The table below lists the lattice parameter a, Fermi velocity and density of states near the Fermi level of 10 crystals with the hcp structure, all of which were calculated with MS2 in VASP.

```
crystal  a (Å)  mean Fermi velocity (×10⁵ m/s)  DOS within 0.2 eV of the Fermi level (states/eV per atom)
La       3.738                             3.6                                                       1.85
Lu       3.473                             3.3                                                       1.55
Zr       3.228                             3.6                                                       0.90
Hf       3.161                             3.9                                                       0.74
Li       3.028                             7.8                                                       0.47
Cd       2.950                            14.5                                                       0.22
Au       2.855                            13.0                                                       0.29
Mo       2.738                             5.4                                                       1.21
Ir       2.713                             5.6                                                       1.14
Pd       2.712                             2.9                                                       1.99
```

Knowing the Fermi velocity of a crystal in this table does not give a clear indication of its lattice parameter a. The lattice parameter a ranges from 2.712 Å for Pd, which has the smallest lattice parameter a, up to 3.738 Å for La, which has the largest lattice parameter a.